For 9 crystals of space group I422, the mean nearest-neighbour distance and density were calculated with PBE using GPAW 26.7.0. The results are collected in the following table. The column for mean atomic mass is computed from the formula of each crystal and is independent of the method used.

```
crystal,mean atomic mass (u),mean nearest-neighbour distance (Å),density (g/cm³)
ZnAl4Pd,46.6,2.62,4.8
V2Se8I,78.2,2.49,4.8
Nb2Se8I,85.9,2.53,5.0
Ta2Se8I,101.9,2.54,6.0
Al4CoPt,60.3,2.56,6.5
In4NiCu,96.9,2.77,8.3
In4CuAu,120.0,2.88,9.2
Hf4AlGa,135.1,2.81,11.1
Hf4ZnSi,134.6,2.76,11.6
```

Of the crystals in the table, In4CuAu has the largest mean nearest-neighbour distance at 2.88 Å, and V2Se8I the smallest at 2.49 Å. Crystals with a larger mean nearest-neighbour distance tend to have a higher density as well, although the relation is not strict. The tendency does not hold for ZnAl4Pd and Ta2Se8I: with 2.62 Å the mean nearest-neighbour distance of ZnAl4Pd is larger than the 2.54 Å of Ta2Se8I, while the density of ZnAl4Pd, 4.8 g/cm³, is lower than that of Ta2Se8I, 6.0 g/cm³. Although the mean nearest-neighbour distance is almost identical for In4NiCu (2.77 Å) and Hf4ZnSi (2.76 Å), the density is 8.3 g/cm³ for the former and 11.6 g/cm³ for the latter.